For 13 crystals of two elements, the table gives the mean nearest-neighbour distance, formation energy and density as calculated with r2SCAN using VASP 6.6.1. No calculation is needed for the mean atomic mass, which the formula fixes.

```
crystal               mean atomic mass (u)  mean nearest-neighbour distance (Å)  formation energy (eV/atom)  density (g/cm³)
Nb5B6 (Cmmm)                            48                               2.0983                       -0.85              7.4
Si7C (R-3m)                             26                               2.2092                        0.43              2.3
TiCo2 (cubic Laves)                     55                               2.4595                       -0.15              7.7
Zn2Pd3 (I4/mmm)                         90                               2.5856                       -0.52             10.5
Ti2Cu3 (I4/mmm)                         57                               2.5893                       -0.09              6.9
Hf3Ru2 (P6_3/m)                        148                               2.6063                       -0.26             12.6
Rh2Bi (antifluorite)                   138                               2.6694                        0.10             11.8
Ta3Mo4 (C2/m)                          132                               2.7437                       -0.18             13.3
HfGe (NiAs type)                       126                               2.7460                       -0.59             10.1
HfMo (Cmmm)                            137                               2.7768                        0.09             12.6
Pd3Sn7 (Im-3m)                         115                               2.8278                       -0.19              8.4
Au3Bi (Pmmn)                           200                               2.8885                        0.04             15.8
HfAg3 (P6_3/mmc)                       126                               2.9227                        0.18             11.4
```

The density ranges from 2.3 g/cm³ for Si7C to 15.8 g/cm³ for Au3Bi. The mean atomic mass and the density mostly rise together across the table. One exception is Rh2Bi. It has a higher mean atomic mass than Ta3Mo4, 138 u against 132 u, but a lower density, 11.8 g/cm³ against 13.3 g/cm³. Rh2Bi has heavier atoms than Ta3Mo4 and is still less dense. This follows from its larger volume per atom, 19.525 Å³ against 16.576 Å³, with density being mean atomic mass over volume per atom.